### Crystals with the Heusler structure: lattice parameter a and elastic constant C44

This table holds calculated lattice parameter a and elastic constant C44 for 8 crystals with the Heusler structure. The calculations used PET-OMAD-S and were run in UPET.

| crystal | a (Å) | C44 (GPa) |
|---|---|---|
| Zn2AgAu | 6.2359 | 59.3 |
| AuPd2Bi | 6.5672 | 44.0 |
| LiIn2Pd | 6.5148 | 53.1 |
| LiPd2Sn | 6.2488 | 56.8 |
| LiCd2Pt | 6.4441 | 55.6 |
| TaGaNi2 | 5.9050 | 71.8 |
| Al2NiRu | 5.8329 | 119.1 |
| ZrInAu2 | 6.7144 | 52.3 |

Al2NiRu has the highest elastic constant C44 in the table, at 119.1 GPa. AuPd2Bi has the lowest, at 44.0 GPa. The lattice parameter a and the elastic constant C44 tend to move in opposite directions in this table. Compare ZrInAu2 with AuPd2Bi. The lattice parameter a is 6.7144 Å for ZrInAu2 and 6.5672 Å for AuPd2Bi. The elastic constant C44 is 52.3 GPa for ZrInAu2 and 44.0 GPa for AuPd2Bi, so ZrInAu2 has the higher elastic constant C44 despite its larger lattice parameter a. The mean elastic constant C44 is 51.3 GPa for crystals that contain palladium, of which there are 3. For the rest it is 71.6 GPa.